# Computed values of Young's modulus and bulk modulus for crystals of four elements

The following values of Young's modulus and bulk modulus were computed for 10 crystals of four elements. All calculations were performed with MACE-MPA-0 in MACE 0.3.16.

| crystal | structure | Young's modulus (GPa) | bulk modulus (GPa) |
|---|---|---|---|
| Ca2MgGe2Pb | I-4 | 33.26 | 37 |
| In3BiAsP | Pm | 37.93 | 45 |
| AlGa4In3Sb8 | P3m1 | 58.17 | 46 |
| Be2Cd4Se3S3 | P3m1 | 46.94 | 55 |
| GaIn2SbAs2 | P-3m1 | 55.42 | 57 |
| AlIn2SbP2 | Imm2 | 70.63 | 62 |
| SrBiSbO6 | P312 | 99.12 | 77 |
| BaCdSn2O6 | R3 | 97.78 | 96 |
| Na2CrInO4 | C2/m | 154.73 | 98 |
| AgSiBO4 | I-4 | 128.46 | 120 |

The bulk modulus ranges from 37 GPa for Ca2MgGe2Pb to 120 GPa for AgSiBO4. The bulk modulus and the Young's modulus are seen to rise together in most cases, so that crystals with a higher bulk modulus tend to show a higher Young's modulus. Exceptions do occur. For Be2Cd4Se3S3, a bulk modulus of 55 GPa is found together with a Young's modulus of 46.94 GPa, and for AlGa4In3Sb8, a bulk modulus of 46 GPa together with a Young's modulus of 58.17 GPa. Thus Be2Cd4Se3S3 has the higher bulk modulus, but its Young's modulus is lower.

Whether all of these crystals can actually be made is not shown by calculations of this kind, and some exist only on paper.